### Crystals of space group Pmmm, net spin moments per atom

This entry collects net spin moments per atom of 8 crystals of space group Pmmm. We calculated everything with revPBE, using FLEUR MaX-R8.1. The crystal structures were relaxed beforehand with PBE. For the mean atomic mass, the formula is all we need, so it isn't a result of the calculations.

| crystal | mean atomic mass (u) | net moment per atom (μB) |
|---|---|---|
| FeCoNiPd | 70 | 1.4 |
| Fe2CoNi2Pd2Pt | 87 | 1.3 |
| FeNiPdPt | 104 | 1.2 |
| Co2NiIr | 92 | 1.1 |
| CoNiPt2 | 127 | 0.8 |
| NiPdPt2 | 139 | 0.4 |
| CoRu7 | 96 | 0.2 |
| MnCdO2 | 50 | 0.0 |

FeCoNiPd comes out with the largest net spin moment per atom, 1.4 μB. The smallest net spin moment per atom belongs to MnCdO2, at 0.0 μB. Net spin moment per atom and mean atomic mass look unrelated in this set, at least as far as we can tell from the table. The 3 crystals that contain iron have a mean net spin moment per atom of 1.3 μB. For the others the mean is 0.5 μB.